# Table of minimum direct gaps: crystals that contain zirconium

The minimum direct gaps below were calculated for 11 crystals that contain zirconium with WC, using SIESTA. Before these calculations, each structure was relaxed with PBEsol. The mean atomic mass is not a calculated result. It follows from the formula.

```
crystal                    minimum direct gap (eV)  mean atomic mass (u)
ZrHf3O8 (P-4m2)                              4.254                  62.9
ZrHfO4 (Pc)                                  4.099                  55.6
ZrHfO4 (R-3m)                                3.588                  55.6
SrZrO3 (cubic perovskite)                    3.538                  45.4
ZrHf3O8 (Pmmm)                               3.512                  62.9
BaSrZr2O6 (I-42m)                            3.478                  50.3
Sr2ZrO4 (I4/mmm)                             3.221                  47.2
Sr2ZrTiO6 (Pmm2)                             2.846                  41.0
SrZrAl2O6 (I-42m)                            2.796                  32.9
Sr2ZrTiO6 (I4/m)                             2.679                  41.0
Ba3ZrTi2O9 (P4mm)                            2.059                  49.5
```

The largest minimum direct gap belongs to ZrHf3O8 (P-4m2) (4.254 eV), the smallest to Ba3ZrTi2O9 (2.059 eV). The minimum direct gap is mostly larger where the mean atomic mass is higher. Against this tendency, the mean atomic mass of Ba3ZrTi2O9 exceeds that of Sr2ZrTiO6 (Pmm2) (49.5 u against 41.0 u), while its minimum direct gap is smaller: 2.059 eV against 2.846 eV. BaSrZr2O6 and Ba3ZrTi2O9 have nearly the same mean atomic mass (50.3 u and 49.5 u) but clearly different minimum direct gaps (3.478 eV and 2.059 eV). The 3 crystals that contain titanium have a mean minimum direct gap of 2.528 eV. The others average 3.561 eV. Some of these crystals exist only on paper, and calculations like these do not show which can be made.